Values of density of states near the Fermi level and volume per atom in crystals that contain sulfur

The following table gives calculated density of states near the Fermi level and volume per atom for 9 crystals that contain sulfur. The calculations used PBE as implemented in VASP. As is usual for PBE, the volumes come out slightly too large and the densities correspondingly slightly too small. The results say nothing about whether all of these crystals can be produced, and some are purely hypothetical.

| crystal | structure | DOS within 0.2 eV of the Fermi level (states/eV per atom) | volume per atom (Å³) |
|---|---|---|---|
| NiP2S4 | C2/m | 0.230 | 18.69 |
| Ag2GePbS4 | C2/m | 0.317 | 20.33 |
| Pt2Pb3SeS4 | Cm | 0.402 | 23.02 |
| Hg4SeS3 | C2/m | 0.452 | 22.41 |
| YZrS2 | R-3m | 0.484 | 19.38 |
| Ti2InS3 | P-3m1 | 0.576 | 19.46 |
| VS2 | Pnnm | 0.795 | 17.47 |
| Cd3WS6 | Fm-3m | 0.817 | 23.97 |
| Li2Cu2WS4 | I-42m | 0.824 | 18.33 |

Of all entries, the highest density of states near the Fermi level belongs to Li2Cu2WS4 (0.824 states/eV per atom) and the lowest density of states near the Fermi level to NiP2S4 (0.230 states/eV per atom). Across the table, the density of states near the Fermi level and the volume per atom vary without a recognizable connection. A close match in density of states near the Fermi level between Cd3WS6 (0.817 states/eV per atom) and Li2Cu2WS4 (0.824 states/eV per atom) does not extend to the volume per atom, which is 23.97 Å³ and 18.33 Å³ respectively.